Crystals of three elements: calculated density and formation energy

Using VASP 6.6.1 at the r2SCAN level, we calculated the density and formation energy of 8 crystals of three elements. The results are tabulated below. The mean atomic mass is derived from the formula alone and is included for reference.

| crystal | density (g/cm³) | mean atomic mass (u) | formation energy (eV/atom) |
|---|---|---|---|
| TiTa3C2 (C2/m) | 12.457 | 102.46 | −0.74 |
| PdPtAs4 (P-1) | 8.317 | 100.20 | −0.39 |
| PdPtSi4 (Fdd2) | 7.187 | 68.97 | −0.30 |
| GeSn3Se4 (P4/mmm) | 5.956 | 93.08 | −0.32 |
| RbTaBr3 (P6_3/mmc) | 5.575 | 101.23 | −1.20 |
| W2MoSe9 (P-3m1) | 5.463 | 97.86 | 0.18 |
| LiSbO3 (R-3) | 5.217 | 35.34 | −1.90 |
| YAgS2 (P3m1) | 4.646 | 65.22 | −1.57 |

- The highest density in the table belongs to TiTa3C2, at 12.457 g/cm³, and the lowest to YAgS2, at 4.646 g/cm³.
- On the whole, the mean atomic mass tends to rise with the density.
- Compare PdPtSi4 with RbTaBr3: the former has the higher density, at 7.187 g/cm³ against 5.575 g/cm³, but its mean atomic mass of 68.97 u is lower than the 101.23 u of RbTaBr3.
- The heavier atoms of RbTaBr3 are outweighed by the space they occupy: the volume per atom is 30.1 Å³ for RbTaBr3 and 15.9 Å³ for PdPtSi4. This is why RbTaBr3 is less dense than PdPtSi4.